For 15 crystals that contain platinum, we calculated the mean nearest-neighbour distance and density of states near the Fermi level with PBE in Quantum ESPRESSO 7.5, and the results are listed in the table. Do not confuse the mean atomic mass with the calculated values. It is taken from the formula.

| crystal | mean nearest-neighbour distance (Å) | mean atomic mass (u) | DOS within 0.2 eV of the Fermi level (states/eV per atom) |
|---|---|---|---|
| LiPtF6 (R-3) | 1.94 | 39.5 | 1.022 |
| Al4NiPt (I422) | 2.57 | 60.3 | 0.398 |
| Al2CuPt (P2/m) | 2.63 | 78.1 | 0.325 |
| La2AlPtSi2 (Imm2) | 2.71 | 92.7 | 0.641 |
| Hf2CoPt2Si4 (Imm2) | 2.45 | 102.0 | 0.533 |
| Ni3Pt2 (I4/mmm) | 2.53 | 113.2 | 1.614 |
| PtRu4 (I4/mmm) | 2.64 | 119.9 | 0.976 |
| SrPt2As2 (P4/nmm) | 2.71 | 125.5 | 0.629 |
| CoPt (CsCl type) | 2.61 | 127.0 | 1.680 |
| Cu2AuPt (F-43m) | 2.67 | 129.8 | 0.355 |
| PdPtBiSb (P3m1) | 2.79 | 158.1 | 0.554 |
| NbPtIrW5 (Pmm2) | 2.58 | 174.9 | 1.058 |
| Pt6PbSb (P4/mmm) | 2.87 | 187.4 | 0.549 |
| PtW (Pmma) | 2.76 | 189.5 | 0.665 |
| Pt3W (I4/mmm) | 2.77 | 192.3 | 0.716 |

Knowing the mean nearest-neighbour distance of a crystal here tells you little about its density of states near the Fermi level. If we sort the table by density of states near the Fermi level, CoPt comes out on top with 1.680 states/eV per atom and Al2CuPt at the bottom with 0.325 states/eV per atom. With 2.61 Å and 2.58 Å, CoPt and NbPtIrW5 are almost equal in mean nearest-neighbour distance, yet the density of states near the Fermi level is 1.680 states/eV per atom for CoPt and 1.058 states/eV per atom for NbPtIrW5. Calculations of this kind do not show whether all of these crystals can be made. Some of them exist only on paper.